# The bulk modulus, elastic constant C44 and elastic constant C13 of crystals of four elements

SevenNet was used with SevenNet-0 to calculate the bulk modulus, elastic constant C44 and elastic constant C13 of 11 crystals of four elements. The table gives the results. The mean atomic mass was worked out from the formula. The calculations did not produce it.

| crystal | mean atomic mass (u) | bulk modulus (GPa) | C44 (GPa) | C13 (GPa) |
|---|---|---|---|---|
| TaNbSiC (R3m) | 78.49 | 203.45 | 85 | 180.0 |
| BaSrNb2O6 (P4/mmm) | 50.68 | 168.80 | 53 | 101.6 |
| LaTiSO2 (P4/mmm) | 50.17 | 143.07 | 25 | 61.4 |
| AlInCo2Cu2 (P3m1) | 64.46 | 131.60 | 46 | 73.2 |
| BaLaAlO4 (I4mm) | 52.46 | 120.95 | 58 | 89.4 |
| CaMoSnO6 (P312) | 38.97 | 89.17 | 32 | 57.3 |
| BaNbMnP2 (I-4m2) | 69.42 | 68.12 | 28 | 55.3 |
| Mg2SiSnP4 (I-4) | 39.91 | 64.47 | 31 | 51.1 |
| MgZn2SeS2 (P3m1) | 49.69 | 59.96 | 21 | 37.7 |
| MgAlGaSe4 (I-4) | 62.41 | 34.15 | 25 | 27.8 |
| Ca2MnFeSi2 (P-4m2) | 41.18 | 30.67 | 31 | 25.6 |

Where the elastic constant C13 is higher, the bulk modulus is mostly higher too. BaLaAlO4 and LaTiSO2 break the tendency. With 89.4 GPa, the elastic constant C13 of BaLaAlO4 is higher than the 61.4 GPa of LaTiSO2. Its bulk modulus, 120.95 GPa, is lower than the 143.07 GPa of LaTiSO2.